For 7 films that contain calcium, the table gives the electron affinity and minimum direct gap as calculated in GPAW at the HSE06@PBE level. Before the calculations, each structure was relaxed using r2SCAN.

| crystal | crystal structure | film | electron affinity (eV) | minimum direct gap (eV) |
|---|---|---|---|---|
| SrCaZn4P4(010) | C2/m | 6.0 Å | 3.0 | 1.625 |
| CaZn2P2(10-11) | P-3m1 | 6.1 Å | 3.6 | 1.756 |
| Ca3SeS2(11-20) | P-6m2 | 10.0 Å | 2.1 | 3.018 |
| CaLaAlO4(100) | I4mm | 7.4 Å | 1.4 | 4.675 |
| CaH2(010) | Pnma | 3.5 Å | 1.3 | 5.035 |
| CaCl2(010) | Pnnm | 13.0 Å | 2.1 | 6.784 |
| CaSO4(100) | Cmcm | 7.0 Å | 1.3 | 7.546 |

The minimum direct gap and the electron affinity tend to move in opposite directions: a larger minimum direct gap usually comes with a smaller electron affinity. CaCl2(010) and CaLaAlO4(100) go against this tendency. CaCl2(010) has the larger minimum direct gap (6.784 eV against 4.675 eV), yet its electron affinity is larger: 2.1 eV against 1.4 eV.